Calculated volume per atom and net spin moment per atom outside the frozen 4f shells for crystals of space group I4/mmm that contain silicon

The table lists volume per atom and net spin moment per atom outside the frozen 4f shells for 10 crystals of space group I4/mmm that contain silicon, calculated with PBE in VASP. Mean atomic masses follow from the formulas, not from the calculations.

| crystal | volume per atom (Å³) | net moment per atom, without frozen 4f (μB) | mean atomic mass (u) |
|---|---|---|---|
| Tm2Hf2V4Si7 | 16.2 | 0.00 | 73.01 |
| NdMn2Si3 | 16.9 | 0.00 | 56.40 |
| La2ErMn6Si6 | 16.6 | 0.25 | 62.88 |
| Sm3Co4Si16 | 16.2 | 0.00 | 49.40 |
| TmFeNiSi3 | 14.9 | 0.26 | 61.29 |
| Sm4Co4Si5As2 | 16.7 | 0.00 | 75.16 |
| Ho4Fe4Si7 | 15.7 | 0.14 | 71.98 |
| NdCo2Si3 | 15.8 | 0.00 | 57.73 |
| Ho2Ti2Mn4Si7 | 14.8 | 0.35 | 56.13 |
| ErFe2Si3 | 15.1 | 0.07 | 60.53 |

The 3 crystals that contain cobalt have a mean net spin moment per atom outside the frozen 4f shells of 0.00 μB, the others one of 0.15 μB. In most cases a crystal with a larger net spin moment per atom outside the frozen 4f shells has a smaller volume per atom. The trend does not hold for La2ErMn6Si6 and NdCo2Si3. La2ErMn6Si6 has the larger net spin moment per atom outside the frozen 4f shells, 0.25 μB against 0.00 μB, but its volume per atom is larger, 16.6 Å³ against 15.8 Å³.

These calculations do not show whether all of these crystals can be made. Some exist only on paper.